**Calculated formation energies of crystals of space group Pmn2_1 that contain lead**

Below are calculated values for 10 crystals of space group Pmn2_1 that contain lead. The table gives the formation energies, computed with PBE in CP2K. The mean atomic mass column is not computed. It is fixed by the chemical formula.

| crystal | mean atomic mass (u) | formation energy (eV/atom) |
|---|---|---|
| Sc2SnPbO6 | 51.18 | −2.334 |
| Zr2SiPb | 104.43 | −0.401 |
| SrIr2PbO6 | 77.53 | −1.190 |
| SrSn2PbO6 | 62.82 | −1.671 |
| Ta2SiPb | 149.30 | 0.393 |
| Hf2SiPb | 148.07 | −0.183 |
| Ti2SiPb | 82.75 | −0.136 |
| Sc2SiPb | 81.30 | −0.479 |
| Sc2ZrPbO6 | 48.43 | −2.954 |
| SrTi2PbO6 | 48.65 | −2.724 |

Crystals with a higher mean atomic mass mostly have a higher formation energy as well. Zr2SiPb and Ti2SiPb break the tendency. With 104.43 u, Zr2SiPb has a higher mean atomic mass than Ti2SiPb, which has 82.75 u. Yet the formation energy of Zr2SiPb, −0.401 eV/atom, is lower than that of Ti2SiPb, −0.136 eV/atom.